What follows is a table of 10 crystals that contain scandium with their elastic constant C12, elastic constant C13, band gap and Young's modulus. None of the values is measured. All were calculated at the PBE+D3(BJ) level using the unnamed code.

```
crystal          C12 (GPa)  C13 (GPa)  band gap (eV)  Young's modulus (GPa)
ScInCS (P3m1)           51         36            1.0                  56.92
Sc2TeSe (P3m1)          23         33            0.0                  73.13
ScBiTe2Se (R3m)         21         25            0.3                  64.33
ScInGeS (P3m1)          55         19            0.0                  55.01
ScSbTe2S (R3m)          27         18            0.7                  55.66
ScInSiS (P3m1)          56         15            0.0                  59.31
Sc2SeS2 (P-3m1)         29         14            1.1                  13.91
Sc2Br3F3 (R3)           35          4            3.0                  21.22
Sc2I3Br3 (R3)           10          4            2.1                  22.30
Sc2Br3Cl3 (R3)          15          3            3.0                  21.47
```

The Young's modulus and the elastic constant C13 tend to move together. A higher Young's modulus usually comes with a higher elastic constant C13, but not in every case. One exception is ScBiTe2Se compared with ScInCS. Although the Young's modulus of ScBiTe2Se is higher, at 64.33 GPa against 56.92 GPa, its elastic constant C13 of 25 GPa is lower than the 36 GPa of ScInCS. Consider the series ScInCS 36 GPa, ScInSiS 15 GPa, ScInGeS 19 GPa. Only one element changes, moving down its group, and the elastic constant C13 does not follow a single direction.